# Computed minimum direct gaps of selected crystals that contain titanium

We calculated the minimum direct gaps of 13 crystals that contain titanium with revPBE, using GPAW. The table shows the results. The crystal structures had been relaxed with PBE before these calculations. The mean atomic mass in the table is not a calculated result but follows directly from the formula.

<table>
<tr><th>crystal</th><th>structure</th><th>minimum direct gap (eV)</th><th>mean atomic mass (u)</th></tr>
<tr><td>Ti2SnPb3O9</td><td>Cm</td><td>2.24</td><td>65.34</td></tr>
<tr><td>ZrTiPb2O6</td><td>Amm2</td><td>2.35</td><td>64.95</td></tr>
<tr><td>ZrTiPb2O6</td><td>P4mm</td><td>2.93</td><td>64.95</td></tr>
<tr><td>PbTiO3</td><td>P4/mbm</td><td>1.67</td><td>60.61</td></tr>
<tr><td>PbTiO3</td><td>cubic perovskite</td><td>1.67</td><td>60.61</td></tr>
<tr><td>Ba2TiSnO6</td><td>P4mm</td><td>2.89</td><td>53.72</td></tr>
<tr><td>Ba3Ti2SnO9</td><td>Cm</td><td>2.63</td><td>51.36</td></tr>
<tr><td>Ba2ZrTiO6</td><td>P4/mmm</td><td>2.34</td><td>50.97</td></tr>
<tr><td>HfTiO4</td><td>Pmn2_1</td><td>2.20</td><td>48.39</td></tr>
<tr><td>KSrTiBiO6</td><td>F-43m</td><td>0.75</td><td>47.96</td></tr>
<tr><td>Sr3Ti2SnO9</td><td>P-3m1</td><td>2.65</td><td>41.42</td></tr>
<tr><td>SrTiO3</td><td>cubic perovskite</td><td>2.24</td><td>36.70</td></tr>
<tr><td>CaTiO3</td><td>cubic perovskite</td><td>2.39</td><td>27.19</td></tr>
</table>

The largest minimum direct gap belongs to ZrTiPb2O6 (P4mm), at 2.93 eV, while KSrTiBiO6 has the smallest, at 0.75 eV. The minimum direct gap does not follow the mean atomic mass in any clear way for these crystals. Taking the 4 crystals that contain tin separately, their mean minimum direct gap is 2.60 eV, compared with 2.06 eV for the remaining crystals. With a mean atomic mass of 48.39 u, HfTiO4 is very close to KSrTiBiO6 (47.96 u), but its minimum direct gap of 2.20 eV differs clearly from the 0.75 eV of KSrTiBiO6.